Density and mean nearest-neighbour distance in a set of crystals of three elements

The density and mean nearest-neighbour distance tabulated here were calculated for 13 crystals of three elements. The calculations used PET-OMAD-S and were run in UPET. The mean atomic mass listed here requires no calculation beyond averaging the atomic masses in the formula.

<table>
<tr><th>crystal</th><th>structure</th><th>density (g/cm³)</th><th>mean atomic mass (u)</th><th>mean nearest-neighbour distance (Å)</th></tr>
<tr><td>Au2SnTe3</td><td>Imm2</td><td>7.72</td><td>149</td><td>2.72</td></tr>
<tr><td>CuPtSn2</td><td>Pnnm</td><td>10.75</td><td>124</td><td>2.63</td></tr>
<tr><td>ZrCoBi</td><td>half-Heusler</td><td>10.32</td><td>120</td><td>2.66</td></tr>
<tr><td>Cu2AuSn</td><td>Cmcm</td><td>11.85</td><td>111</td><td>2.67</td></tr>
<tr><td>InAg3Se2</td><td>Pmmm</td><td>6.59</td><td>99</td><td>2.66</td></tr>
<tr><td>InMo3Se3</td><td>P6_3/m</td><td>7.13</td><td>91</td><td>2.70</td></tr>
<tr><td>Zr5HfC6</td><td>C2/m</td><td>7.74</td><td>59</td><td>2.32</td></tr>
<tr><td>Cu2BrN</td><td>P-4m2</td><td>5.83</td><td>55</td><td>2.06</td></tr>
<tr><td>Zr2CN</td><td>P-6m2</td><td>7.07</td><td>52</td><td>2.28</td></tr>
<tr><td>Sr2CaN2</td><td>I4/mmm</td><td>3.75</td><td>49</td><td>2.41</td></tr>
<tr><td>TiNbC2</td><td>P2/m</td><td>6.54</td><td>41</td><td>2.17</td></tr>
<tr><td>K10N3Cl</td><td>P-6m2</td><td>1.58</td><td>33</td><td>2.86</td></tr>
<tr><td>Al2Ge2O7</td><td>C2/c</td><td>4.06</td><td>28</td><td>1.75</td></tr>
</table>

At 11.85 g/cm³, the density of Cu2AuSn exceeds that of every other entry, and at 1.58 g/cm³, the density of K10N3Cl is below all the rest. As a rule, though not without exceptions, the crystals with a higher mean atomic mass are also those with a higher density. Au2SnTe3 and Cu2AuSn illustrate an exception: the mean atomic mass of Au2SnTe3 (149 u) is higher than that of Cu2AuSn (111 u), but the density of Au2SnTe3 (7.72 g/cm³) is lower than that of Cu2AuSn (11.85 g/cm³). The less dense crystal is Au2SnTe3, even though its atoms are heavier than those of Cu2AuSn. This is because they take up more space (32.115 Å³ per atom, compared with 15.506 Å³). InAg3Se2 and Zr5HfC6 also run against the tendency, in that the higher mean atomic mass belongs to InAg3Se2 (99 u, against 59 u for Zr5HfC6), while the density of InAg3Se2, 6.59 g/cm³, is lower than the 7.74 g/cm³ found for Zr5HfC6. Although its atoms are heavier, InAg3Se2 is the less dense of the two because they take up more room, 25.064 Å³ per atom against 12.642 Å³ for Zr5HfC6.